# Calculated density of states near the Fermi level and Fermi velocity for crystals of space group R-3m that contain oxygen

The table below lists the density of states near the Fermi level and Fermi velocity of 6 crystals of space group R-3m that contain oxygen, calculated with LDA in GPAW. Geometries were taken from a previous relaxation with PBEsol. The column with the mean atomic mass is derived from the formula, not from the calculated results.

| crystal | mean atomic mass (u) | DOS within 0.2 eV of the Fermi level (states/eV per atom) | mean Fermi velocity (×10⁵ m/s) |
|---|---|---|---|
| CdAgO2 | 63 | 0.8 | 3.7 |
| Nb2CO | 53 | 0.3 | 7.2 |
| Ni2SeO | 53 | 0.8 | 3.1 |
| Fe2SeO | 52 | 0.9 | 2.3 |
| NaCdO2 | 42 | 1.4 | 1.2 |
| LiNiO2 | 24 | 0.6 | 1.6 |

Where a crystal has a higher Fermi velocity than another, its mean atomic mass is in most cases higher as well. A counterexample is given by Nb2CO and CdAgO2. Although Nb2CO has the higher Fermi velocity (7.2 ×10⁵ m/s against 3.7 ×10⁵ m/s), a lower mean atomic mass is obtained for it (53 u against 63 u). In terms of Fermi velocity, Nb2CO comes out on top with 7.2 ×10⁵ m/s, and NaCdO2 at the bottom with 1.2 ×10⁵ m/s.